Computed values: density of states near the Fermi level, outward shift of the neighbours and defect formation energy of point defects in crystals that contain carbon

This table holds calculated density of states near the Fermi level, outward shift of the neighbours and defect formation energy for 15 point defects in crystals that contain carbon. The method was r2SCAN, run in VASP.

```
crystal	crystal structure	defect	DOS within 0.4 eV of the Fermi level (states/eV per atom)	mean outward shift of neighbours (Å)	defect formation energy (eV)
Ta3Nb2CN4	P3m1	N-on-C antisite, cell of 40 atoms	0.264	0.01	-2.12
MoSi3C4	P3m1	Si-on-Mo antisite, cell of 32 atoms	0.211	-0.15	-0.53
SnGeSiC	P6_3mc	Si-on-Sn antisite, cell of 32 atoms	0.067	-0.21	0.03
Hf4TaC5	I4/m	Ta-on-Hf antisite, cell of 30 atoms	0.183	-0.04	0.84
HfTaC2	R-3m	Ta-on-Hf antisite, cell of 28 atoms	0.261	-0.03	1.08
Si4GeC	Imm2	C vacancy, cell of 29 atoms	0.164	-0.06	1.49
Si4GeSn2C5	Pm	C-on-Sn antisite (4-fold site), cell of 24 atoms	0.126	-0.06	1.76
SiGe2C	P-4m2	Ge vacancy, cell of 31 atoms	0.187	-0.09	1.79
Zr3MoC4	R-3m	Mo-on-Zr antisite (site 1 of 2), cell of 32 atoms	0.257	-0.09	2.12
ScBC	P6_3/mmc	B vacancy, cell of 23 atoms	0.208	0.07	2.27
ZrHf2CN2	P-3m1	Zr vacancy, cell of 23 atoms	0.167	0.10	2.77
HfTi3C2N2	Pmmm	N vacancy (next to 2 Hf and 4 Ti), cell of 31 atoms	0.275	0.08	3.22
YCI	–	Y vacancy, sheet, cell of 23 atoms	0.204	0.13	4.14
Si5GeC4	Cm	Si vacancy (site 3 of 5), cell of 29 atoms	0.200	0.28	4.67
HfTaNbC3	P3m1	Hf vacancy, cell of 23 atoms	0.258	0.07	6.47
```

Crystals with a larger outward shift of the neighbours mostly have a higher defect formation energy as well. The N-on-C antisite in Ta3Nb2CN4 and the Ge vacancy in SiGe2C break the tendency. With 0.01 Å, the outward shift of the neighbours of the N-on-C antisite in Ta3Nb2CN4 is larger than the -0.09 Å of the Ge vacancy in SiGe2C. Its defect formation energy, -2.12 eV, is lower than the 1.79 eV of the Ge vacancy in SiGe2C. The outward shift of the neighbours is largest for the Si vacancy in Si5GeC4 and smallest for the Si-on-Sn antisite in SnGeSiC. The values are 0.28 Å and -0.21 Å. Defect energies refer to exchange of atoms with the pure elements. The defects are neutral.